The values in the table below are the net spin moments per atom of 7 crystals of space group Fm-3m that contain fluorine, calculated with r2SCAN using VASP. The geometries come from an earlier relaxation with PBE+U, not from these calculations. Unlike the other columns, the mean atomic mass was not calculated but simply taken from the formula.

```
crystal    mean atomic mass (u)  net moment per atom (μB)
KCrTl2F6                     61                       0.3
Hf3CoO4F6                    55                       0.0
Rb2FeCoF6                    40                       0.7
LiTl2NiF6                    59                       0.0
K2MnInF6                     36                       0.4
RbK2CrF6                     33                       0.3
CsTl2FeF6                    71                       0.5
```

I looked for a link between the mean atomic mass and the net spin moment per atom, but within this table there is none that stands out. It is worth remembering that some of these crystals exist only on paper, and calculations of this kind don't show whether all of them can be made.